### Calculated band gaps of crystals of space group P2_1/c

The table lists the band gaps of 10 crystals of space group P2_1/c, calculated with PBEsol in SIESTA. Relaxation of the structures was done first, with PBE. Unlike the other columns, the mean atomic mass needs no calculation beyond the formula.

| crystal | mean atomic mass (u) | band gap (eV) |
|---|---|---|
| HfO2 | 70.16 | 3.86 |
| RhSi | 65.50 | 0.00 |
| LaTaO4 | 63.98 | 3.37 |
| HfSnO4 | 60.20 | 2.15 |
| HfNbO4 | 55.90 | 0.00 |
| TiTaO4 | 48.80 | 0.00 |
| ZrO2 | 41.07 | 3.46 |
| VO2 | 27.65 | 0.00 |
| SiGeO4 | 27.45 | 2.45 |
| TiO2 | 26.62 | 2.28 |

In the series TiO2 2.28 eV, ZrO2 3.46 eV, HfO2 3.86 eV, the band gap increases at every step down the group. Sorting by mean atomic mass gives no recognisable order in band gap. Compare VO2 and SiGeO4: mean atomic mass 27.65 u and 27.45 u, band gap 0.00 eV and 2.45 eV. Similar in one, clearly apart in the other.